**Formation energy, mean nearest-neighbour distance and elastic constant C12 across crystals that contain molybdenum**

The table lists the formation energy, mean nearest-neighbour distance and elastic constant C12 of 7 crystals that contain molybdenum, all calculated with SevenNet-0 in SevenNet.

| crystal | formation energy (eV/atom) | mean nearest-neighbour distance (Å) | C12 (GPa) |
|---|---|---|---|
| AlCu2Mo (F-43m) | 0.03 | 2.60 | 168.5 |
| TaCo3Ru3Mo (P-4m2) | -0.07 | 2.64 | 219.6 |
| V3Mo2 (R-3m) | -0.13 | 2.62 | 223.5 |
| Co3Ni3Mo2 (P4mm) | -0.13 | 2.53 | 212.0 |
| MoB2 (P6_3/mmc) | -0.52 | 1.94 | 214.0 |
| ZrMo3N4 (P-3m1) | -0.67 | 2.20 | 234.9 |
| TiMoN2 (R-3m) | -1.07 | 2.09 | 343.1 |

No crystal in the table exceeds the elastic constant C12 of TiMoN2, and none falls below that of AlCu2Mo. Crystals with a higher formation energy mostly have a lower elastic constant C12. TaCo3Ru3Mo and Co3Ni3Mo2 go against this tendency. TaCo3Ru3Mo has the higher formation energy (-0.07 eV/atom against -0.13 eV/atom), yet its elastic constant C12, 219.6 GPa, is higher than that of Co3Ni3Mo2, 212.0 GPa.